Results for point defects in crystals that contain manganese: maximum atomic spin moment and density of states near the Fermi level

Calculations with PBE, carried out in GPAW, gave the maximum atomic spin moment and density of states near the Fermi level of 8 point defects in crystals that contain manganese shown in the table. Structural relaxation had been carried out beforehand with PBEsol, and those structures were used without change.

```
crystal      crystal structure                      defect  max. spin moment of an atom (μB)  DOS within 0.4 eV of the Fermi level (states/eV per atom)
ScMnSi                   P-62m                    16.7% As                              2.11                                                        0.6
MnFe2Ni5Pt4               P4mm                      20% Au                              3.37                                                        0.9
Mn2CdSi                 P4/mmm                      25% In                              2.30                                                        0.6
Na2Mn2SbAs                P4mm                      25% Cu                              3.41                                                        0.6
MnZn                 CsCl type                      25% Ni                              2.67                                                        0.5
Mn2Co21B6                Fm-3m  Pt-doped, cell of 29 atoms                              2.53                                                        1.1
MnCoPd3Pt3               P-4m2                    16.7% Cu                              3.64                                                        1.1
MnGaCu2Te4                 I-4  Ge-doped, cell of 32 atoms                              3.87                                                        0.3
```

No clear relation between the density of states near the Fermi level and the maximum atomic spin moment was found in this table.